**Mean nearest-neighbour distance, Young's modulus and bulk modulus for a set of crystals of four elements**

I calculated the mean nearest-neighbour distance, Young's modulus and bulk modulus of 12 crystals of four elements with PET-OMAD-S, using UPET, and collected the results in the table below. The column with the mean atomic mass comes from the formulas, not from the calculations.

| crystal | structure | mean atomic mass (u) | mean nearest-neighbour distance (Å) | Young's modulus (GPa) | bulk modulus (GPa) |
|---|---|---|---|---|---|
| Mg2CdSbCl3 | P4/mmm | 55.59 | 2.716 | 67.32 | 48.88 |
| Cd2HgSe2S | Imm2 | 102.57 | 2.586 | 40.23 | 53.59 |
| In2BBi2P | I-4m2 | 114.90 | 2.496 | 51.05 | 53.73 |
| Al2Ga4Sb3P3 | P3m1 | 65.92 | 2.453 | 76.78 | 60.22 |
| CaMgC2N4 | C2/m | 18.05 | 1.499 | 64.40 | 84.80 |
| Nb3Cu2TeS6 | Amm2 | 60.48 | 2.368 | 96.22 | 85.04 |
| Zr4Ag4Si5Ge3 | I-42m | 72.17 | 2.690 | 172.13 | 119.97 |
| TiMoSeS | P3m1 | 63.71 | 2.451 | 252.66 | 160.86 |
| Mg2SiGeN4 | Pc | 25.67 | 1.859 | 232.55 | 161.74 |
| Ti2TaMoSi4 | Pmm2 | 60.62 | 2.607 | 161.22 | 164.33 |
| TaVAl2O8 | P2 | 34.49 | 1.843 | 225.12 | 214.98 |
| SiGeSnN4 | Cm | 39.35 | 1.904 | 384.74 | 230.84 |

I see a tendency for crystals with a higher Young's modulus to have a higher bulk modulus too, with some exceptions. Compare Mg2CdSbCl3 with In2BBi2P. With 67.32 GPa against 51.05 GPa, Mg2CdSbCl3 has a higher Young's modulus, yet its bulk modulus of 48.88 GPa is lower than the 53.73 GPa of In2BBi2P. In this table SiGeSnN4 reaches the highest bulk modulus, 230.84 GPa, while Mg2CdSbCl3 has the lowest bulk modulus, 48.88 GPa. I split the table into the 4 crystals that contain silicon and the others. The mean bulk modulus is 169.22 GPa for the first group and 95.26 GPa for the second.